Calculations with PBE in VASP 6.6.1 gave the maximum gap near the Fermi level and maximum atomic spin moment of 10 point defects in crystals that contain scandium. The table below shows the results. Structure relaxation was done earlier, with PBEsol.

| crystal | crystal structure | defect | max. gap near the Fermi level (eV) | max. spin moment of an atom (μB) |
|---|---|---|---|---|
| ScAlO3 | R3c | 12.5% Zr | 4.108 | 0.32 |
| LuScSi2O7 | C2 | Cl-doped, cell of 33 atoms | 3.930 | 0.30 |
| La2ScAlO6 | R-3 | Cd-doped, cell of 40 atoms | 3.782 | 0.13 |
| ScNbGe2O8 | I-4 | Nb-on-Ge antisite (site 2 of 2), cell of 24 atoms | 2.763 | 0.37 |
| ScAl7N8 | Cm | 7.14% Hg | 2.474 | 0.18 |
| Ba2ScCuO4 | P4/mmm | Cu vacancy, cell of 31 atoms | 2.309 | 0.18 |
| ScGaIn2O6 | R3 | Cd-doped, cell of 40 atoms | 2.064 | 0.10 |
| ScInCu2O4 | P-3m1 | In vacancy, cell of 31 atoms | 1.632 | 0.23 |
| ScAlBi2O6 | R3 | Ge-doped, cell of 30 atoms | 1.506 | 0.30 |
| ScAlTeC | R3m | Sc vacancy, cell of 27 atoms | 0.352 | 0.28 |

No clear link between the maximum atomic spin moment and the maximum gap near the Fermi level appears in these data. Among these crystals, the maximum gap near the Fermi level is largest for ScAlO3 with 12.5% Zr and smallest for the Sc vacancy in ScAlTeC. The values are 4.108 eV and 0.352 eV.